The volume per atom and formation energy given here for 9 crystals of two elements are results of PET-OMat-S calculations carried out with UPET 0.3.1.

```
crystal              volume per atom (Å³)  formation energy (eV/atom)
V2C (CdI2 type)                      10.9                     -0.5185
CoCu7 (P-6m2)                        12.7                      0.2715
CoRh (R-3m)                          12.7                      0.0721
TiRh3 (Cu3Au type)                   14.2                     -0.6320
Si11C (C222)                         14.4                      0.5063
ZrMn2 (cubic Laves)                  14.5                     -0.2403
Ta3Ge (Cu3Au type)                   17.4                     -0.0551
HfGe2 (Cmcm)                         18.1                     -0.4797
Cd4Pd3 (C2/m)                        21.2                     -0.2254
```

Sorting by the formation energy does not bring the volume per atom into any recognisable order.